# Computed ionisation energy and minimum direct gap across films with (110) faces

In this experiment the ionisation energy and minimum direct gap of 8 films with (110) faces were computed with LDA, and CP2K was used for all runs. The table collects the results. The geometries come from a prior relaxation with HSE06, a method other than the one used for the properties.

| crystal | crystal structure | film | ionisation energy (eV) | minimum direct gap (eV) |
|---|---|---|---|---|
| La2SeNF(110) | C2/m | 11.4 Å | 4.71 | 2.02 |
| GeSn4Te5(110) | I4 | 13.9 Å | 4.78 | 0.90 |
| GaAlSb2(110) | I-42d | 4.3 Å | 5.16 | 1.39 |
| HgZnTe2(110) | I-42d | 6.7 Å | 5.26 | 1.30 |
| MgHgTe2(110) | I-42d | 6.8 Å | 5.50 | 1.53 |
| Bi2SeO6(110) | Ccce | 5.3 Å | 6.70 | 3.04 |
| HC2N3(110) | Cmc2_1 | 3.9 Å | 6.73 | 2.76 |
| SnO2(110) | Pbcn | 11.0 Å | 7.50 | 0.99 |

No crystal here exceeds Bi2SeO6(110) in minimum direct gap, which reaches 3.04 eV, and none falls below GeSn4Te5(110), which comes to 0.90 eV. For this set of crystals, knowing the ionisation energy says little about the minimum direct gap. La2SeNF(110) and GeSn4Te5(110) have nearly the same ionisation energy, 4.71 eV and 4.78 eV, but clearly different minimum direct gap: 2.02 eV against 0.90 eV.